**Crystals that contain tungsten: calculated mean nearest-neighbour distance, maximum zone-centre phonon frequency without LO shift, minimum optical phonon frequency and density of states near the Fermi level**

Listed below are the mean nearest-neighbour distance, maximum zone-centre phonon frequency without LO shift, minimum optical phonon frequency and density of states near the Fermi level of 11 crystals that contain tungsten. All values were calculated at the rev-vdW-DF2 level, with CP2K used throughout.

```
crystal	structure	mean nearest-neighbour distance (Å)	max. phonon at Γ, no LO shift (cm⁻¹)	min. optical phonon at Γ (cm⁻¹)	DOS within 0.2 eV of the Fermi level (states/eV per atom)
WSnTe4	P2/m	2.7954	169.17	36.23	0.511
TaWTe4	P-6m2	2.7898	226.06	17.21	0.512
TaW	Cmmm	2.7816	196.16	137.53	0.741
TiW	P2_1/m	2.7118	256.85	128.40	1.210
AlW	Cmmm	2.6947	352.88	27.70	0.455
WSiGe	I4mm	2.6438	358.06	172.71	0.187
WSi2	I4/mmm	2.6083	441.51	250.99	0.092
TiNbW2Si4	Pmm2	2.6009	416.67	49.70	0.502
WAs	I4_1md	2.5716	273.71	98.78	0.662
WS2	P6_3mc	2.4297	381.19	24.88	0.369
WC	WC type	2.1981	613.43	587.13	0.141
```

A higher maximum zone-centre phonon frequency without LO shift is, in most cases, accompanied by a smaller mean nearest-neighbour distance. WSiGe goes against this: its maximum zone-centre phonon frequency without LO shift is higher than that of WAs (358.06 cm⁻¹ against 273.71 cm⁻¹), yet its mean nearest-neighbour distance is larger (2.6438 Å against 2.5716 Å). The extremes of the maximum zone-centre phonon frequency without LO shift are given by WC with 613.43 cm⁻¹ at the upper end and by WSnTe4 with 169.17 cm⁻¹ at the lower end.